### The calculated minimum direct gaps of a set of crystals that contain gallium

Using r2SCAN in the unnamed code, we calculated the minimum direct gaps of 14 crystals that contain gallium, and the results are collected in the table below. Each structure had first been relaxed with PBEsol, a separate method from that used for the calculations themselves. The mean atomic mass needs no calculation of this kind, as it follows from the formula alone.

```json
[
  {"crystal": "Al2GaInSe6", "structure": "Cm", "minimum direct gap (eV)": 1.079, "mean atomic mass (u)": 71.2},
  {"crystal": "Ga2InBN4", "structure": "P3m1", "minimum direct gap (eV)": 1.186, "mean atomic mass (u)": 40.1},
  {"crystal": "ScGaCu2Se4", "structure": "I-4", "minimum direct gap (eV)": 1.428, "mean atomic mass (u)": 69.7},
  {"crystal": "Ga3InP4", "structure": "Cm", "minimum direct gap (eV)": 1.471, "mean atomic mass (u)": 56.0},
  {"crystal": "GaAlAs2", "structure": "Pmc2_1", "minimum direct gap (eV)": 1.500, "mean atomic mass (u)": 61.6},
  {"crystal": "Ga3InCu4O8", "structure": "P-3m1", "minimum direct gap (eV)": 1.633, "mean atomic mass (u)": 44.1},
  {"crystal": "AlGa3In2N6", "structure": "P31m", "minimum direct gap (eV)": 1.655, "mean atomic mass (u)": 45.8},
  {"crystal": "Ga2AsP", "structure": "I-42d", "minimum direct gap (eV)": 1.692, "mean atomic mass (u)": 61.3},
  {"crystal": "InGaZnO4", "structure": "R3m", "minimum direct gap (eV)": 1.739, "mean atomic mass (u)": 44.8},
  {"crystal": "Sc2GaInN4", "structure": "P2_1/m", "minimum direct gap (eV)": 1.839, "mean atomic mass (u)": 41.3},
  {"crystal": "GaCl2", "structure": "Pnna", "minimum direct gap (eV)": 3.907, "mean atomic mass (u)": 46.9},
  {"crystal": "LuAl2GaO6", "structure": "C2/m", "minimum direct gap (eV)": 4.016, "mean atomic mass (u)": 39.5},
  {"crystal": "ScGaO3", "structure": "C2/m", "minimum direct gap (eV)": 4.185, "mean atomic mass (u)": 32.5},
  {"crystal": "ScGaO3", "structure": "R3c", "minimum direct gap (eV)": 4.715, "mean atomic mass (u)": 32.5}
]
```

Where the minimum direct gap is larger, the mean atomic mass is usually lower. The trend is not without exceptions. The minimum direct gap of Ga2AsP is larger than that of Ga2InBN4, 1.692 eV compared with 1.186 eV, but the mean atomic mass of Ga2AsP is higher: 61.3 u against 40.1 u. ScGaO3 (R3c) has the largest minimum direct gap in the table, 4.715 eV, and Al2GaInSe6 the smallest minimum direct gap, 1.079 eV.